The table lists the defect formation energy, maximum shift of a host atom and outward shift of the neighbours of 11 point defects in crystals that contain indium. We calculate all values with SevenNet-l3i5+D3(BJ) in SevenNet.

```
crystal     crystal structure                                                                 defect  defect formation energy (eV)  max. shift of a host atom (Å)  mean outward shift of neighbours (Å)
In2SeS                     Cm                       S-on-Se antisite (site 2 of 3), cell of 36 atoms                        −0.257                            0.1                                   0.0
GaInS2                  P-6m2                                    In-on-Ga antisite, cell of 32 atoms                         0.140                            0.1                                   0.1
ScGaInN3                 Imm2  Sc vacancy, −2.4% biaxial strain in the (001) plane, cell of 29 atoms                         9.361                            0.1                                   0.1
Sc2Al2InN5                R3m                                    Al-on-In antisite, cell of 40 atoms                        −2.759                            0.1                                  −0.1
GaInSbAs                  R3m                                    Ga-on-Sb antisite, cell of 28 atoms                         0.683                            0.2                                  −0.2
GaIn5Sb2P4               C222                                     In-on-P antisite, cell of 24 atoms                         1.539                            0.2                                   0.2
AlGaIn2O6                  Cm                             O vacancy (next to 3 In), cell of 29 atoms                         2.614                            0.5                                  −0.4
Ga5InP6                    Cm                              P vacancy (site 3 of 6), cell of 23 atoms                         2.807                            0.5                                  −0.1
InAs              zinc blende                                           As vacancy, cell of 31 atoms                         1.681                            0.6                                  −0.6
AlInAs2                 P-4m2    As vacancy, +2% biaxial strain in the (001) plane, cell of 31 atoms                         2.613                            0.8                                  −0.4
In5Sb3As2                 R3m                             As vacancy (site 2 of 2), cell of 29 atoms                         1.885                            0.9                                  −0.4
```

The outward shift of the neighbours ranges from −0.6 Å for the As vacancy in InAs up to 0.2 Å for the In-on-P antisite in GaIn5Sb2P4. As a rule, the table shows a smaller outward shift of the neighbours for crystals whose maximum shift of a host atom is larger. The In-on-P antisite in GaIn5Sb2P4 does not follow this trend. Its maximum shift of a host atom is larger than that of the S-on-Se antisite in In2SeS (0.2 Å against 0.1 Å), but its outward shift of the neighbours is larger (0.2 Å against 0.0 Å). The same happens with the As vacancy in In5Sb3As2 and the As vacancy in InAs. The As vacancy in In5Sb3As2 has the larger maximum shift of a host atom, at 0.9 Å compared with 0.6 Å for the As vacancy in InAs, but its outward shift of the neighbours is larger, at −0.4 Å against −0.6 Å. Taking the 4 crystals that contain arsenic as one group, we obtain a mean outward shift of the neighbours of −0.4 Å. The other crystals give 0.0 Å.